The data cover 11 crystals of space group Pmm2 that contain germanium. Their density of states near the Fermi level and mean nearest-neighbour distance were computed in GPAW at the PBE level. The mean atomic mass follows directly from the formula of each crystal.

```
crystal	mean atomic mass (u)	DOS within 0.2 eV of the Fermi level (states/eV per atom)	mean nearest-neighbour distance (Å)
CsLaAl2Ge2	78.51	0.61	2.821
BaLaAl2Ge2	79.24	0.41	2.806
RbLaAl2Ge2	70.60	0.48	2.802
KLaAl2Ge2	62.87	0.43	2.782
TiNbGe2	71.51	0.52	2.743
NaLaAl2Ge2	60.19	0.37	2.742
TiTaGe2	93.52	0.47	2.736
Ge2SnPb	117.79	0.20	2.658
GeSn2C	80.52	0.43	2.259
Si5GeC2	29.63	0.09	2.111
Si3GeSnC3	38.95	0.16	2.031
```

CsLaAl2Ge2 has the highest density of states near the Fermi level, with 0.61 states/eV per atom. Si5GeC2 has the lowest, with 0.09 states/eV per atom. In most cases, the crystal with the larger mean nearest-neighbour distance also has the higher density of states near the Fermi level. Some pairs break this pattern. BaLaAl2Ge2 and TiNbGe2 go against this tendency. BaLaAl2Ge2 has the larger mean nearest-neighbour distance of the two (2.806 Å against 2.743 Å). Yet its density of states near the Fermi level is lower (0.41 states/eV per atom against 0.52 states/eV per atom). Another exception is the pair of NaLaAl2Ge2 and GeSn2C. NaLaAl2Ge2 has the larger mean nearest-neighbour distance, with 2.742 Å against 2.259 Å. Yet the density of states near the Fermi level of NaLaAl2Ge2 is lower, with 0.37 states/eV per atom against 0.43 states/eV per atom. These calculations do not tell whether each crystal can be made. A few of them have only been described on paper.